# Volume per atom, formation energy and density of crystals that contain tungsten

For 9 crystals that contain tungsten, the table gives the volume per atom, formation energy and density. The calculations used PBE+D3(BJ) as implemented in VASP. The mean atomic mass needs no calculation. It follows from the formula.

```
crystal    structure  volume per atom (Å³)  mean atomic mass (u)  formation energy (eV/atom)  density (g/cm³)
ReW2MoS8       P-6m2                  17.3                  75.5                       -0.81              7.3
ZrW3Te4S4       P3m1                  21.2                 106.8                       -0.59              8.3
ReWSe4        P2_1/m                  20.2                 114.3                       -0.36              9.4
TaW2MoS8        P3m1                  17.7                  75.1                       -1.01              7.0
TaW3Se6S2       P3m1                  19.6                 105.9                       -0.69              9.0
W3MoS8          Imm2                  17.4                  75.3                       -0.96              7.2
VWS4           P-6m2                  16.9                  60.5                       -0.97              5.9
Ta2WMoSe8       P3m1                  20.6                 106.1                       -0.70              8.6
NbWTe2Se2      P-6m2                  22.5                 115.0                       -0.43              8.5
```

- The mean atomic mass tends to be higher in crystals whose formation energy is higher.
- For ReWSe4 and NbWTe2Se2 the order is not as expected. ReWSe4 has a higher formation energy (-0.36 eV/atom against -0.43 eV/atom) and a lower mean atomic mass (114.3 u against 115.0 u).
- The formation energy is highest for ReWSe4 and lowest for TaW2MoS8.
- The mean formation energy is -0.84 eV/atom over the 6 crystals that contain sulfur and -0.50 eV/atom over the remaining ones.